For each of 8 crystals that contain oxygen, the table gives the band gap, minimum optical phonon frequency, maximum zone-centre phonon frequency without LO shift and volume per atom, computed with r2SCAN using the unnamed code.

```
crystal             band gap (eV)  min. optical phonon at Γ (cm⁻¹)  max. phonon at Γ, no LO shift (cm⁻¹)  volume per atom (Å³)
YTaO4 (Cmc2_1)              4.118                             72.4                                890.27                 13.11
Sr3MgNb2O9 (P-3m1)          3.280                            -39.9                                853.52                 12.85
HfTiGe2O8 (I-4)             3.032                            150.7                                808.75                  9.89
KTaO3 (Cmmm)                2.684                             41.0                                818.05                 13.37
HfTiPb2O6 (Amm2)            2.664                            -50.7                                802.48                 13.53
Ni3SO6 (R3)                 1.612                            165.1                                706.79                  9.08
NaBiO2 (C2/c)               1.536                             75.3                                494.83                 15.53
NiO (P4_2/mmc)              0.000                            225.2                                704.88                  9.65
```

On the whole, crystals with a higher minimum optical phonon frequency have a smaller volume per atom, though the rule is not strict. One pair that breaks the pattern is NaBiO2 and Sr3MgNb2O9. Although NaBiO2 has a higher minimum optical phonon frequency (75.3 cm⁻¹, compared with -39.9 cm⁻¹ for Sr3MgNb2O9), its volume per atom is larger (15.53 Å³, compared with 12.85 Å³). NaBiO2 has the largest volume per atom in the table, 15.53 Å³, and Ni3SO6 the smallest volume per atom, 9.08 Å³.

Where the table gives a negative phonon frequency, it is really reporting an imaginary one. The structure in this form is therefore not stable. Whether all of these crystals can be made is a question that calculations of this sort leave open. Some have never existed outside a computer.